Computed minimum direct gap, effective electron mass, volume per atom and density for crystals that contain potassium

For 13 crystals that contain potassium, the minimum direct gap, effective electron mass, volume per atom and density were calculated with r2SCAN+D3(BJ) using VASP 6.6.1 and are given below.

| crystal | minimum direct gap (eV) | electron mass (mₑ) | volume per atom (Å³) | density (g/cm³) |
|---|---|---|---|---|
| KNO3 (R3m) | 3.522 | 2.941 | 14.412 | 2.330 |
| K2ZnSiH8 (P3m1) | 2.772 | 0.878 | 17.111 | 1.454 |
| K2CaH2Br2 (P4/mmm) | 4.028 | 0.821 | 28.393 | 2.340 |
| KLaO2 (R-3m) | 4.239 | 0.808 | 18.295 | 4.765 |
| K2CdCl2F2 (P4/mmm) | 4.788 | 0.498 | 25.094 | 2.831 |
| K2CdH2Br2 (P4/mmm) | 3.361 | 0.487 | 25.055 | 3.337 |
| K2Hg3Si2S8 (C2) | 2.392 | 0.446 | 24.921 | 4.409 |
| K2CdBr2F2 (P4/mmm) | 4.082 | 0.441 | 26.840 | 3.433 |
| K2BrCl (R-3m) | 5.297 | 0.412 | 32.618 | 2.463 |
| K2CdI2F2 (P4/mmm) | 3.255 | 0.396 | 30.043 | 3.809 |
| K2Hg3Ge2S8 (C2) | 2.318 | 0.390 | 25.701 | 4.659 |
| K2S (antifluorite) | 3.037 | 0.375 | 33.036 | 1.847 |
| K2Hg3Sn2S8 (C2) | 2.242 | 0.366 | 27.333 | 4.754 |

- A larger effective electron mass mostly goes with a smaller volume per atom.
- The trend does not hold for K2CaH2Br2 and K2Hg3Si2S8. Although the effective electron mass of K2CaH2Br2 is larger (0.821 mₑ versus 0.446 mₑ), its volume per atom, 28.393 Å³, is larger than that of K2Hg3Si2S8, 24.921 Å³.
- With similar effective electron masses of 0.821 mₑ and 0.808 mₑ, K2CaH2Br2 and KLaO2 still differ markedly in volume per atom: 28.393 Å³ against 18.295 Å³.
- The largest volume per atom belongs to K2S (33.036 Å³), the smallest to KNO3 (14.412 Å³).
- Along the series K2Hg3Si2S8 24.921 Å³, K2Hg3Ge2S8 25.701 Å³, K2Hg3Sn2S8 27.333 Å³, where one element moves down its group, the volume per atom rises at each step.